**Lattice parameter a and density across a set of crystals of space group P-3m1 that contain oxygen**

The table below collects the lattice parameter a and density of 12 crystals of space group P-3m1 that contain oxygen, all of them calculated with PBE+D3(BJ) in Quantum ESPRESSO 7.5.

```json
[
  {"crystal": "La2O3", "a (Å)": 3.9259, "density (g/cm³)": 6.64},
  {"crystal": "CdAg2GeO4", "a (Å)": 3.0843, "density (g/cm³)": 7.45},
  {"crystal": "Ga2CdSnO6", "a (Å)": 3.2465, "density (g/cm³)": 6.26},
  {"crystal": "Cd2Au2O5", "a (Å)": 3.4189, "density (g/cm³)": 9.93},
  {"crystal": "Al2GePbO6", "a (Å)": 3.0983, "density (g/cm³)": 6.01},
  {"crystal": "Li2MgO2", "a (Å)": 3.0667, "density (g/cm³)": 2.81},
  {"crystal": "Cd2As2O5", "a (Å)": 3.2728, "density (g/cm³)": 6.38},
  {"crystal": "CdCu2SnO4", "a (Å)": 3.2818, "density (g/cm³)": 6.75},
  {"crystal": "MgZn2O3", "a (Å)": 3.0185, "density (g/cm³)": 5.80},
  {"crystal": "CdCu2SiO4", "a (Å)": 2.8400, "density (g/cm³)": 5.87},
  {"crystal": "ZnH2O2", "a (Å)": 3.2218, "density (g/cm³)": 4.05},
  {"crystal": "Mg4H2O5", "a (Å)": 3.0286, "density (g/cm³)": 3.14}
]
```

The density broadly follows the lattice parameter a, so that crystals whose lattice parameter a is larger tend to have a density that is higher too. Compare Ga2CdSnO6 and CdAg2GeO4. Although the lattice parameter a of Ga2CdSnO6 is larger (3.2465 Å against 3.0843 Å), its density (6.26 g/cm³) is lower than the 7.45 g/cm³ of CdAg2GeO4. Although the lattice parameter a of Al2GePbO6 (3.0983 Å) is close to that of Li2MgO2 (3.0667 Å), the two are clearly apart in density, with 6.01 g/cm³ against 2.81 g/cm³. Averaged over the 3 crystals that contain magnesium, the density comes to 3.92 g/cm³, compared with 6.59 g/cm³ for the remainder.

Calculations of this kind do not show whether all of these crystals can actually be made, and some of them exist only on paper.